## Summary of band gap, effective electron mass and effective hole mass for crystals that contain tin

The table below gives the calculated band gap, effective electron mass and effective hole mass of 12 crystals that contain tin, obtained with r2SCAN in VASP.

```
crystal	band gap (eV)	electron mass (mₑ)	hole mass (mₑ)
SnTe (P6_3/mmc)	0.5	1.2	0.089
Si3Sn2O10 (Imm2)	3.9	0.8	3.046
MgSn3C4N8 (R-3m)	0.9	0.6	0.542
Si4GeSn2PbO16 (Cm)	2.2	0.4	1.571
Si2GeSnO8 (P-1)	3.3	0.3	1.363
Si2GeSnO8 (Imm2)	3.5	0.3	1.351
Cs2CdSnBr2Cl4 (I4/mmm)	1.9	0.3	0.526
TaInSn2O6 (Fm-3m)	2.3	0.3	0.472
MgSnPbSe3 (P3m1)	0.4	0.3	0.182
SnS (Cmcm)	0.5	0.2	0.132
CdAg2SnS4 (Pmn2_1)	0.7	0.1	0.400
MgAg2SnSe4 (I-4)	0.7	0.1	0.308
```

Of these crystals, Si3Sn2O10 has the largest band gap, at 3.9 eV, whilst MgSnPbSe3 has the smallest band gap, at 0.4 eV. On the whole, the band gap is larger where the effective hole mass is larger.

One exception is MgSn3C4N8, whose effective hole mass of 0.542 mₑ is larger than the 0.472 mₑ of TaInSn2O6, whilst its band gap, 0.9 eV, is smaller than 2.3 eV. Si4GeSn2PbO16 and Si2GeSnO8 (Imm2) are a further exception: Si4GeSn2PbO16 has the larger effective hole mass (1.571 mₑ against 1.351 mₑ), yet its band gap is smaller (2.2 eV against 3.5 eV). Averaged over the 5 crystals that contain oxygen, the band gap is 3.0 eV. For the others it is 0.8 eV.